Point defects in crystals that contain oxygen: maximum gap near the Fermi level and substitution energy

Below are the maximum gap near the Fermi level and substitution energy for 10 point defects in crystals that contain oxygen, calculated with LDA as implemented in SIESTA.

```
crystal	crystal structure	defect	max. gap near the Fermi level (eV)	substitution energy (eV)
MgWO4	P2/c	S-doped, cell of 24 atoms	2.073	4.71
SiGeO4	Cmmm	B-doped, cell of 24 atoms	3.367	1.08
SrO	rock salt	P-doped, cell of 32 atoms	1.814	7.67
MgSiO3	R-3	Sn-doped, cell of 70 atoms	3.442	6.60
Bi2BrClO2	P4mm	Cd-doped, cell of 24 atoms	2.369	2.14
ZrTiPb2S2O4	I4mm	N-doped, cell of 30 atoms	0.996	2.18
Ta2O5	Cmmm	Cl-doped, cell of 28 atoms	2.214	3.51
SiGeSn2O8	C2/m	In-doped, cell of 36 atoms	1.534	1.70
Ba2AlSbO6	Fm-3m	Cd-doped, cell of 40 atoms	1.345	7.04
Na2SiO3	Cmc2_1	Cl-doped, cell of 36 atoms	3.604	6.44
```

Looking at the maximum gap near the Fermi level, the extremes are Cl-doped Na2SiO3 at 3.604 eV and N-doped ZrTiPb2S2O4 at 0.996 eV. The maximum gap near the Fermi level does not follow the substitution energy in any clear way in this set. Each defect is neutral, and its energy is computed for atoms exchanged with the pure elements.